### Table of change in volume per atom and distance to the site's neighbours for point defects in crystals that contain strontium

This table covers 8 point defects in crystals that contain strontium. For each crystal it gives change in volume per atom and distance to the site's neighbours. The values come from PET-OMAD-S calculations run in UPET 0.3.1.

```
crystal,crystal structure,defect,change in volume (%),mean distance to neighbours (Å)
Sr2ZnBiP,P2_1/m,"Ge-doped, cell of 30 atoms",-1.832,2.44
SrNi2As2,I4/mmm,"10% P, +3% biaxial strain in the (001) plane",-0.795,2.22
SrGa2CdPd,Cmme,"Mg-doped, cell of 30 atoms",0.166,2.96
SrSi2,P4_132,"Ga-doped, cell of 24 atoms",0.576,2.42
Sr2TiTaO6,P4/mmm,12.5% Bi,0.672,2.82
Sr4Te3S,Pm-3m,"Ba-doped, cell of 32 atoms",1.129,3.31
SrRuO3,Cmcm,16.7% N,1.347,1.88
SrAgAs,P6_3/mmc,25% Cd,2.671,2.61
```

For SrAgAs with 25% Cd, the change in volume per atom is 2.671 %. No other crystal in the table reaches this value. At the other end, Ge-doped Sr2ZnBiP has the smallest change in volume per atom, -1.832 %. The change in volume per atom does not follow the distance to the site's neighbours in any clear way here. The distance to the site's neighbours is almost equal for Ge-doped Sr2ZnBiP (2.44 Å) and Ga-doped SrSi2 (2.42 Å). The change in volume per atom, however, is -1.832 % for the first and 0.576 % for the second.